Given: the substitution energy and distance to the site's neighbours of 15 point defects in crystals that contain nickel, as calculated with PET-OMat-S in UPET 0.3.1.

| crystal | crystal structure | defect | substitution energy (eV) | mean distance to neighbours (Å) |
|---|---|---|---|---|
| In2Ni | I4/mcm | Au-doped, cell of 24 atoms | 0.101 | 2.85 |
| Ni3S4 | Fd-3m | Mg-doped, cell of 28 atoms | -0.509 | 2.46 |
| FeCoNi | P3m1 | Pt-doped, cell of 27 atoms | -0.361 | 2.53 |
| LiGa2Ni | Heusler | Ru-doped, cell of 32 atoms | 0.168 | 2.60 |
| CoNiSi2 | Pmmm | Al-doped, −3.6% biaxial strain in the (100) plane, cell of 32 atoms | 2.251 | 2.68 |
| Zr2Ni | I4/mcm | Fe-doped, cell of 24 atoms | 0.596 | 2.71 |
| NiCu | P4/mmm | Pt-doped, cell of 32 atoms | -0.451 | 2.55 |
| AlNi2AuSb2 | R3m | Sn-doped, cell of 24 atoms | -0.070 | 2.57 |
| NiSiAs | half-Heusler | Sn-doped, cell of 24 atoms | 0.323 | 2.59 |
| HfNi2Si2 | I4/mmm | As-doped, cell of 45 atoms | 0.685 | 2.33 |
| YNi5 | P6/mmm | Sr-doped, cell of 36 atoms | 1.917 | 3.08 |
| CoNiSi4 | P4/mmm | Cu-doped, cell of 24 atoms | 1.504 | 2.39 |
| Li4NiHg2Sn | R3m | Co-doped, cell of 32 atoms | 0.716 | 2.69 |
| Al3CoNi2 | P-3m1 | Zn-doped, cell of 36 atoms | 0.812 | 2.53 |
| Al3CoNiPt | C2/m | Ir-doped, cell of 24 atoms | 0.078 | 2.73 |

Al-doped CoNiSi2 has the highest substitution energy in the table, 2.251 eV. Mg-doped Ni3S4 has the lowest substitution energy, -0.509 eV. In this table, substitution energy and distance to the site's neighbours show no clear relation. Split the table: 4 crystals contain silicon, with a mean substitution energy of 1.191 eV. The others average 0.272 eV.